# Calculated effective hole mass and band gap of crystals of space group I-4m2

We calculated the effective hole mass and band gap for 10 crystals of space group I-4m2 with r2SCAN+rVV10 in VASP. The results are given in the table. The calculations started from structures that had been relaxed with PBEsol. The column for mean atomic mass did not come from the calculations. It was worked out from the formula.

| crystal | hole mass (mₑ) | mean atomic mass (u) | band gap (eV) |
|---|---|---|---|
| ScNbO4 | 1.8 | 33.64 | 2.518 |
| RbInH4 | 0.9 | 34.05 | 3.846 |
| NbGaO4 | 1.2 | 37.77 | 2.228 |
| ZrHfGe2O8 | 2.3 | 45.25 | 4.968 |
| Al2Ga2InP5 | 0.3 | 46.31 | 1.611 |
| ZrSO | 0.8 | 46.43 | 0.594 |
| HfTiO4 | 2.5 | 48.39 | 2.628 |
| HfGeO4 | 3.8 | 52.52 | 3.506 |
| SiGe9 | 0.1 | 68.18 | 0.556 |
| Ga5SbAs2P2 | 0.1 | 68.22 | 0.858 |

On the whole, the band gap was larger where the effective hole mass was larger. For ScNbO4 compared with RbInH4, the tendency was reversed. The effective hole mass was 1.8 mₑ against 0.9 mₑ, while the band gap was 2.518 eV against 3.846 eV, so ScNbO4 had the larger effective hole mass and still the smaller band gap.

Of all entries, ZrHfGe2O8 had the largest band gap (4.968 eV) and SiGe9 the smallest band gap (0.556 eV). Taking only the 3 crystals that contain hafnium, we obtained a mean band gap of 3.701 eV, compared with 1.744 eV for all others.